Listed here are 8 crystals with the Heusler structure with their linear thermal expansion coefficient at 300 K, density, volume per atom and maximum zone-centre phonon frequency without LO shift, as calculated with PBEsol in VASP 6.6.1.

```json
[
  {"crystal": "NbAlFe2", "linear thermal expansion at 300 K (×10⁻⁶/K)": 6.6, "density (g/cm³)": 7.69, "volume per atom (Å³)": 12.50, "max. phonon at Γ, no LO shift (cm⁻¹)": 346.1},
  {"crystal": "AlRu2Mo", "linear thermal expansion at 300 K (×10⁻⁶/K)": 7.9, "density (g/cm³)": 9.72, "volume per atom (Å³)": 13.88, "max. phonon at Γ, no LO shift (cm⁻¹)": 318.9},
  {"crystal": "ScAlNi2", "linear thermal expansion at 300 K (×10⁻⁶/K)": 12.3, "density (g/cm³)": 5.87, "volume per atom (Å³)": 13.40, "max. phonon at Γ, no LO shift (cm⁻¹)": 312.4},
  {"crystal": "ScInNi2", "linear thermal expansion at 300 K (×10⁻⁶/K)": 13.2, "density (g/cm³)": 7.78, "volume per atom (Å³)": 14.80, "max. phonon at Γ, no LO shift (cm⁻¹)": 247.2},
  {"crystal": "MgScAg2", "linear thermal expansion at 300 K (×10⁻⁶/K)": 16.1, "density (g/cm³)": 6.42, "volume per atom (Å³)": 18.42, "max. phonon at Γ, no LO shift (cm⁻¹)": 241.6},
  {"crystal": "YInCu2", "linear thermal expansion at 300 K (×10⁻⁶/K)": 15.7, "density (g/cm³)": 7.86, "volume per atom (Å³)": 17.48, "max. phonon at Γ, no LO shift (cm⁻¹)": 192.2},
  {"crystal": "YInAg2", "linear thermal expansion at 300 K (×10⁻⁶/K)": 16.2, "density (g/cm³)": 8.56, "volume per atom (Å³)": 20.33, "max. phonon at Γ, no LO shift (cm⁻¹)": 164.4},
  {"crystal": "YInAu2", "linear thermal expansion at 300 K (×10⁻⁶/K)": 15.3, "density (g/cm³)": 12.18, "volume per atom (Å³)": 20.37, "max. phonon at Γ, no LO shift (cm⁻¹)": 152.3}
]
```

On the whole, the maximum zone-centre phonon frequency without LO shift is lower where the linear thermal expansion coefficient at 300 K is larger. The maximum zone-centre phonon frequency without LO shift of MgScAg2 is higher than that of YInAu2 (241.6 cm⁻¹ against 152.3 cm⁻¹), even though MgScAg2 has the larger linear thermal expansion coefficient at 300 K (16.1 ×10⁻⁶/K against 15.3 ×10⁻⁶/K). In the series YInCu2 15.7 ×10⁻⁶/K, YInAg2 16.2 ×10⁻⁶/K, YInAu2 15.3 ×10⁻⁶/K a single element descends its group, and the linear thermal expansion coefficient at 300 K rises at some steps and falls at others.